Copper-doped crystals: change in volume per atom and distance to the site's neighbours

Below, the table shows the change in volume per atom and distance to the site's neighbours of 12 copper-doped crystals, as we calculate them with PET-OMat-S in UPET 0.3.1.

```
crystal    crystal structure                                                             defect  change in volume (%)  mean distance to neighbours (Å)
CaZn2Sb2               P-3m1                                         Cu-doped, cell of 30 atoms                  −1.0                           2.7065
NiPdSiGe                P2_1                                         Cu-doped, cell of 32 atoms                   0.8                           2.6119
Li4TiNb3                R-3m  Cu-doped, −1% biaxial strain in the (111) plane, cell of 32 atoms                  −0.1                           2.7074
Mg3Se2S                 Imm2                                         Cu-doped, cell of 30 atoms                  −1.2                           2.4339
Ir                       fcc                                         Cu-doped, cell of 27 atoms                  −0.5                           2.7397
AlNi                  P4/mmm  Cu-doped, −1% biaxial strain in the (001) plane, cell of 32 atoms                   0.4                           2.5291
Zn3Cd2S5                 R3m                                         Cu-doped, cell of 30 atoms                  −0.5                           2.3514
Fe2Co3Ni3               Pmmm                                         Cu-doped, cell of 32 atoms                   0.4                           2.5179
CaNi2Si             P6_3/mmc                                         Cu-doped, cell of 32 atoms                   0.5                           2.4265
CaNi4O8                 R-3m                                         Cu-doped, cell of 26 atoms                   0.0                           1.9969
Mg2SiGeO6                 R3                                         Cu-doped, cell of 40 atoms                   0.5                           2.1792
Mg2ZnO3                P-3m1                                         Cu-doped, cell of 36 atoms                  −0.3                           2.0755
```

The largest distance to the site's neighbours we find is that of Cu-doped Ir, 2.7397 Å, and the smallest distance to the site's neighbours is that of Cu-doped CaNi4O8, 1.9969 Å. The distance to the site's neighbours does not follow the change in volume per atom in any clear way here. The 3 crystals that contain oxygen have a mean distance to the site's neighbours of 2.0839 Å, while the others average 2.5583 Å.